# Computed effective electron mass, effective hole mass and band gap for crystals of three elements

For 7 crystals of three elements, the effective electron mass, effective hole mass and band gap were calculated with rSCAN using VASP 6.6.1, and the results are given in the following table. These calculations were based on structures that had earlier been relaxed with rev-vdW-DF2. Unlike the other columns, the mean atomic mass was taken from the formula rather than calculated.

| crystal | structure | electron mass (mₑ) | hole mass (mₑ) | band gap (eV) | mean atomic mass (u) |
|---|---|---|---|---|---|
| Sn3SeS2 | C2/m | 0.2 | 0.1 | 0.330 | 83.2 |
| MgSn5O6 | P4mm | 0.4 | 1.2 | 0.761 | 59.5 |
| AlBN2 | Pmm2 | 0.5 | 1.7 | 3.136 | 16.5 |
| AlBAs2 | Pmm2 | 0.4 | 0.5 | 0.590 | 46.9 |
| MgSn7O8 | R3m | 0.9 | 1.8 | 0.811 | 61.5 |
| MoTeSe | P6_3mc | 0.5 | 1.1 | 0.755 | 100.8 |
| AlBP2 | Pmm2 | 0.4 | 0.5 | 0.689 | 24.9 |

On the whole, where the band gap was larger, the effective hole mass was larger too. This tendency did not hold for AlBN2 and MgSn7O8. Although AlBN2 had the larger band gap (3.136 eV against 0.811 eV), its effective hole mass of 1.7 mₑ was smaller than the 1.8 mₑ of MgSn7O8. No crystal in the table exceeded AlBN2 in band gap (3.136 eV), and none fell below Sn3SeS2 (0.330 eV).